I calculated the longitudinal speed of sound and Young's modulus of 6 crystals of four elements with WC in GPAW 26.7.0, and the results are in the table below.

| crystal | longitudinal speed of sound (km/s) | Young's modulus (GPa) |
|---|---|---|
| Al2TeSeS (Cc) | 3.70 | 44.69 |
| CuSnPF (P4/mmm) | 4.79 | 99.66 |
| AlGaB2As4 (P-42m) | 6.12 | 155.16 |
| AlB2AsP2 (I-4m2) | 8.41 | 214.05 |
| BaGe2PbO6 (Fm-3m) | 6.29 | 287.32 |
| SrGe2PbO6 (Fm-3m) | 6.63 | 301.01 |

- The Young's modulus ranges from 44.69 GPa for Al2TeSeS to 301.01 GPa for SrGe2PbO6.
- As a rule, a higher longitudinal speed of sound goes with a higher Young's modulus in this table, with some exceptions.
- Compare AlB2AsP2 and BaGe2PbO6: the longitudinal speed of sound is higher for AlB2AsP2 (8.41 km/s, against 6.29 km/s), but the Young's modulus is lower (214.05 GPa, against 287.32 GPa).
- The 3 crystals that contain aluminium have a mean Young's modulus of 137.97 GPa, the others one of 229.33 GPa.